Change in volume per atom and maximum gap near the Fermi level in point defects in crystals that contain antimony, calculated values

This entry gives change in volume per atom and maximum gap near the Fermi level for 9 point defects in crystals that contain antimony. The values come from LDA calculations in CP2K 2026.2.

| crystal | crystal structure | defect | change in volume (%) | max. gap near the Fermi level (eV) |
|---|---|---|---|---|
| Al6SbAs4P | C222 | 6.25% Te | 0.8 | 1.1 |
| Al5InSb6 | Pm | Sn-doped, cell of 24 atoms | 0.0 | 0.9 |
| Sb2S3 | Pnma | 8.33% P | -0.7 | 0.7 |
| GeSb2Te3S | R3m | I-doped, cell of 28 atoms | 3.4 | 0.2 |
| Al7Sb6As | R3m | 3.57% Zn | -0.2 | 0.5 |
| SbSBr | Pnma | Cl-doped, cell of 24 atoms | -0.6 | 1.5 |
| Sb2TeSeS | R3m | Br-doped, −1.5% biaxial strain in the (0001) plane, cell of 35 atoms | 1.0 | 0.4 |
| Al4Ga4SbAs7 | Pm | Zn-doped, cell of 32 atoms | -0.4 | 0.5 |
| GeSb2Te3Se | Pm | I-doped, cell of 28 atoms | 2.4 | 0.3 |

The change in volume per atom mostly runs against the maximum gap near the Fermi level. A larger maximum gap near the Fermi level tends to mean a smaller change in volume per atom. Compare Al6SbAs4P with 6.25% Te with Zn-doped Al4Ga4SbAs7. Al6SbAs4P with 6.25% Te has the larger maximum gap near the Fermi level (1.1 eV against 0.5 eV), but its change in volume per atom is larger (0.8 % against -0.4 %). Mean maximum gap near the Fermi level: 0.3 eV for the 3 crystals that contain tellurium, 0.9 eV for the rest. The maximum gap near the Fermi level of Cl-doped SbSBr is 1.5 eV, the largest here. The maximum gap near the Fermi level of I-doped GeSb2Te3S is 0.2 eV, the smallest here.